### Young's modulus, volume per atom and density of crystals that contain fluorine

We calculated the Young's modulus, volume per atom and density of 10 crystals that contain fluorine with PBE+U in SIESTA. The results are collected in the table below. The mean atomic mass in the table is not a result of the calculations. It follows directly from the chemical formula.

| crystal | Young's modulus (GPa) | volume per atom (Å³) | density (g/cm³) | mean atomic mass (u) |
|---|---|---|---|---|
| HfNF (half-Heusler) | 249 | 11.6 | 10.07 | 70.50 |
| TiNiF6 (Fm-3m) | 88 | 15.1 | 3.02 | 27.57 |
| CsMgF3 (cubic perovskite) | 97 | 15.2 | 4.67 | 42.84 |
| RbKNiF6 (F-43m) | 32 | 15.9 | 3.44 | 33.03 |
| HfNiF6 (Fm-3m) | 88 | 16.5 | 4.41 | 43.90 |
| ZrZnF6 (Fm-3m) | 83 | 16.7 | 3.37 | 33.82 |
| CsMnF3 (cubic perovskite) | 87 | 16.7 | 4.87 | 48.97 |
| Cs2LiFeF6 (P-3m1) | 26 | 18.0 | 4.08 | 44.26 |
| CsCdF3 (cubic perovskite) | 76 | 18.4 | 5.45 | 60.46 |
| CsCaF3 (cubic perovskite) | 69 | 18.8 | 4.06 | 46.00 |

- Among these crystals, the Young's modulus ranges from 26 GPa for Cs2LiFeF6 to 249 GPa for HfNF.
- In general, the volume per atom is smaller where the Young's modulus is higher, although there are exceptions.
- The tendency does not hold for ZrZnF6 and RbKNiF6. For ZrZnF6, the Young's modulus is 83 GPa and the volume per atom is 16.7 Å³. For RbKNiF6, they are 32 GPa and 15.9 Å³. So ZrZnF6 has the higher Young's modulus but the larger volume per atom.